The table below lists the ionisation energy, mean nearest-neighbour distance, layer spacing and minimum direct gap of 6 sheets that contain calcium. All values were calculated with PBE+D3(BJ) in GPAW.

```
crystal                            form  ionisation energy (eV)  mean nearest-neighbour distance (Å)  layer spacing (Å)  minimum direct gap (eV)
CaCl2     parallel, Cl over a deeper Cl                    8.06                                2.743              5.786                      5.9
CaCdCl4                        2 layers                    8.01                                2.671              5.837                      4.0
CaMgCl4                        2 layers                    8.08                                2.554              5.840                      5.4
CaMg2Cl6                       2 layers                    8.12                                2.527              5.868                      5.5
CaCdBr4                        2 layers                    7.35                                2.823              6.341                      3.3
CaMg2I6                        2 layers                    6.39                                2.944              6.893                      3.6
```

- The ionisation energy ranges from 6.39 eV for CaMg2I6 to 8.12 eV for CaMg2Cl6.
- The ionisation energy mostly runs against the mean nearest-neighbour distance, so that a larger mean nearest-neighbour distance tends to come with a lower ionisation energy.
- CaCdCl4 and CaCl2 are one counterexample. The mean nearest-neighbour distance of CaCl2 (2.743 Å) is larger than that of CaCdCl4 (2.671 Å), but the ionisation energy of CaCl2 (8.06 eV) is higher than that of CaCdCl4 (8.01 eV).